# Density and volume per atom of selected crystals that contain oxygen

Below are 9 crystals that contain oxygen with their density and volume per atom. The values come from LDA calculations in ABINIT. Unlike the other columns, the mean atomic mass comes directly from the formula.

```
crystal	mean atomic mass (u)	density (g/cm³)	volume per atom (Å³)
MnO2 (R-3m)	29.0	4.76	10.10
Al2O3 (R-3c)	20.4	4.08	8.31
BaTiO3 (P4mm)	46.6	6.26	12.38
HfO2 (P2_12_12)	70.2	11.27	10.34
Al2O3 (R-3)	20.4	3.88	8.73
La2O3 (P6/mmm)	65.2	4.91	22.05
TiO2 (P2_1/c)	26.6	4.76	9.28
MnO (wurtzite)	35.5	4.66	12.63
NiO2 (P-3m1)	30.2	5.38	9.33
```

There is a general tendency for the mean atomic mass to increase with the volume per atom. MnO and HfO2 go against this: MnO has the larger volume per atom (12.63 Å³ against 10.34 Å³), yet its mean atomic mass is lower (35.5 u against 70.2 u). The extremes of volume per atom are La2O3 with 22.05 Å³ and Al2O3 (R-3c) with 8.31 Å³.

With LDA, volumes generally come out a little too small, so the densities are slightly too high.